We calculated density of states near the Fermi level, distance to the site's neighbours and change in volume per atom for 18 point defects in crystals that contain silver. The method was PBEsol and the program was VASP. The results are collected in the table below.

```json
[
  {"crystal": "AgW4", "crystal structure": "I4/mmm", "defect": "Au-doped, cell of 25 atoms", "DOS within 0.4 eV of the Fermi level (states/eV per atom)": 0.814, "mean distance to neighbours (Å)": 2.96, "change in volume (%)": 0.1},
  {"crystal": "AgPtRu2", "crystal structure": "P3m1", "defect": "16.7% Au", "DOS within 0.4 eV of the Fermi level (states/eV per atom)": 0.699, "mean distance to neighbours (Å)": 2.81, "change in volume (%)": 2.3},
  {"crystal": "FeAgO2", "crystal structure": "R-3m", "defect": "14.3% Mn", "DOS within 0.4 eV of the Fermi level (states/eV per atom)": 0.601, "mean distance to neighbours (Å)": 1.92, "change in volume (%)": 0.3},
  {"crystal": "TaAlNiAg", "crystal structure": "F-43m", "defect": "Co-doped, cell of 32 atoms", "DOS within 0.4 eV of the Fermi level (states/eV per atom)": 0.516, "mean distance to neighbours (Å)": 2.65, "change in volume (%)": -0.1},
  {"crystal": "SrAg2", "crystal structure": "Imma", "defect": "25% La", "DOS within 0.4 eV of the Fermi level (states/eV per atom)": 0.503, "mean distance to neighbours (Å)": 3.50, "change in volume (%)": -1.2},
  {"crystal": "InAgSe2", "crystal structure": "R-3m", "defect": "14.3% Zn", "DOS within 0.4 eV of the Fermi level (states/eV per atom)": 0.401, "mean distance to neighbours (Å)": 2.68, "change in volume (%)": -1.7},
  {"crystal": "Al4Ag", "crystal structure": "P-6m2", "defect": "25% Pb", "DOS within 0.4 eV of the Fermi level (states/eV per atom)": 0.386, "mean distance to neighbours (Å)": 3.34, "change in volume (%)": 5.7},
  {"crystal": "InAg", "crystal structure": "Pm", "defect": "20% Cd", "DOS within 0.4 eV of the Fermi level (states/eV per atom)": 0.351, "mean distance to neighbours (Å)": 3.12, "change in volume (%)": 5.2},
  {"crystal": "AlAg", "crystal structure": "R-3m", "defect": "In-doped, cell of 32 atoms", "DOS within 0.4 eV of the Fermi level (states/eV per atom)": 0.331, "mean distance to neighbours (Å)": 2.91, "change in volume (%)": 1.8},
  {"crystal": "Li2InAg", "crystal structure": "F-43m", "defect": "Cu-doped, cell of 32 atoms", "DOS within 0.4 eV of the Fermi level (states/eV per atom)": 0.331, "mean distance to neighbours (Å)": 2.72, "change in volume (%)": -1.4},
  {"crystal": "Ag3Au", "crystal structure": "P-6m2", "defect": "11.1% Pt", "DOS within 0.4 eV of the Fermi level (states/eV per atom)": 0.306, "mean distance to neighbours (Å)": 2.86, "change in volume (%)": -0.3},
  {"crystal": "CaGaAgSb2", "crystal structure": "P3m1", "defect": "Lu-doped, cell of 30 atoms", "DOS within 0.4 eV of the Fermi level (states/eV per atom)": 0.302, "mean distance to neighbours (Å)": 3.41, "change in volume (%)": -1.2},
  {"crystal": "Ag3Sb", "crystal structure": "Pmm2", "defect": "8.33% Zn, −0.5% biaxial strain in the (001) plane", "DOS within 0.4 eV of the Fermi level (states/eV per atom)": 0.294, "mean distance to neighbours (Å)": 2.99, "change in volume (%)": 0.3},
  {"crystal": "In3Ag12Au", "crystal structure": "Pmmm", "defect": "4.17% Cd", "DOS within 0.4 eV of the Fermi level (states/eV per atom)": 0.282, "mean distance to neighbours (Å)": 2.93, "change in volume (%)": 0.5},
  {"crystal": "Ag", "crystal structure": "fcc", "defect": "6.25% Pt", "DOS within 0.4 eV of the Fermi level (states/eV per atom)": 0.277, "mean distance to neighbours (Å)": 2.84, "change in volume (%)": -0.8},
  {"crystal": "Cu3Ag3Sn2", "crystal structure": "Pmm2", "defect": "25% In", "DOS within 0.4 eV of the Fermi level (states/eV per atom)": 0.276, "mean distance to neighbours (Å)": 2.87, "change in volume (%)": -0.5},
  {"crystal": "AgAu", "crystal structure": "WC type", "defect": "12.5% Cd", "DOS within 0.4 eV of the Fermi level (states/eV per atom)": 0.271, "mean distance to neighbours (Å)": 2.89, "change in volume (%)": 0.8},
  {"crystal": "SrAg4SbAs", "crystal structure": "R3m", "defect": "Si-doped, cell of 28 atoms", "DOS within 0.4 eV of the Fermi level (states/eV per atom)": 0.197, "mean distance to neighbours (Å)": 2.60, "change in volume (%)": 0.0}
]
```

For the density of states near the Fermi level, the two ends of the range are Au-doped AgW4 and Si-doped SrAg4SbAs. Au-doped AgW4 sits at the top with 0.814 states/eV per atom, and Si-doped SrAg4SbAs sits at the bottom with 0.197 states/eV per atom. The density of states near the Fermi level and the change in volume per atom show no clear relation in this table. Of the crystals in the table, 3 contain antimony. These have a mean density of states near the Fermi level of 0.264 states/eV per atom. The other crystals have a mean of 0.423 states/eV per atom.